### Band gaps of crystals of three elements

The table below holds 12 crystals of three elements. Its columns give the band gaps. The values come from calculations with evGW0@r2SCAN in VASP 6.6.1. The crystal structures were relaxed beforehand with r2SCAN+rVV10. Mean atomic mass needs no calculation of the crystal. The formula fixes it.

| crystal | structure | band gap (eV) | mean atomic mass (u) |
|---|---|---|---|
| SnSb2Te4 | R-3m | 0.4 | 125 |
| Ge4Te3Se | Pm | 0.2 | 94 |
| Pb3Te2Se | P-3m1 | 1.1 | 159 |
| Bi2Te2S | R-3m | 0.7 | 141 |
| Ge3Te2Se | P3m1 | 0.6 | 92 |
| B3P2N | Cmcm | 0.5 | 18 |
| W2TeSe3 | P3m1 | 1.3 | 122 |
| ReTe2Cl12 | P-1 | 2.9 | 58 |
| InGeTe3 | P-31m | 1.0 | 114 |
| B6P5N | P-62m | 1.0 | 19 |
| Ge2Bi2Se5 | P-3m1 | 0.6 | 106 |
| Ge2TeSe | Pmn2_1 | 0.8 | 88 |

The band gap does not follow the mean atomic mass in any clear way. Neither rises nor falls with the other. The band gap is largest for ReTe2Cl12 (2.9 eV). It is smallest for Ge4Te3Se (0.2 eV).